The following longitudinal speed of sound, minimum optical phonon frequency and isotopically pure lattice thermal conductivity at 300 K values were obtained from unnamed-code calculations with PBEsol. The set comprised 10 crystals that contain antimony.

\begin{tabular}{lrrr}
\hline
crystal & longitudinal speed of sound (km/s) & min. optical phonon at Γ (cm⁻¹) & lattice thermal conductivity at 300 K, single isotopes (W/(m K)) \\
\hline
GaIn6Sb7 (R3m) & 3.57 & 20.1 & 8.8 \\
AlIn5Sb3As3 (P3m1) & 3.85 & 23.8 & 6.8 \\
Ga5InSb6 (P3m1) & 3.93 & 26.1 & 11.2 \\
AlGa3InSb5 (R3m) & 3.99 & 28.8 & 12.0 \\
GaIn4Sb2P3 (Imm2) & 4.25 & 29.7 & 8.0 \\
Al2Ga4Sb3P3 (P3m1) & 4.96 & 33.2 & 13.8 \\
In5Sb2As3 (Imm2) & 3.79 & 34.2 & 8.8 \\
Al2In2SbAs3 (Amm2) & 4.47 & 34.4 & 13.5 \\
AlGa2In2Sb5 (I-4m2) & 3.89 & 35.5 & 10.9 \\
Ga2In2Sb3As (Pmm2) & 3.86 & 37.7 & 9.4 \\
\hline
\end{tabular}

As a rule, where the longitudinal speed of sound was higher, the isotopically pure lattice thermal conductivity at 300 K was higher too. GaIn4Sb2P3 and AlGa2In2Sb5 went against this trend. GaIn4Sb2P3 had the higher longitudinal speed of sound of the two (4.25 km/s against 3.89 km/s), yet its isotopically pure lattice thermal conductivity at 300 K was lower: 8.0 W/(m K) against 10.9 W/(m K). The tendency likewise did not hold for AlIn5Sb3As3 and GaIn6Sb7. The longitudinal speed of sound of AlIn5Sb3As3 was higher at 3.85 km/s, compared with 3.57 km/s for GaIn6Sb7, while its isotopically pure lattice thermal conductivity at 300 K was lower, at 6.8 W/(m K) compared with 8.8 W/(m K). A pair with almost equal longitudinal speed of sound but distinct isotopically pure lattice thermal conductivity at 300 K was AlIn5Sb3As3 and AlGa2In2Sb5: 3.85 km/s and 3.89 km/s, against 6.8 W/(m K) and 10.9 W/(m K). The 5 crystals that contain aluminium had a mean longitudinal speed of sound of 4.23 km/s, the others one of 3.88 km/s. No conclusion was drawn on whether all listed crystals could be made, since calculations of this kind did not address that, and some were hypothetical.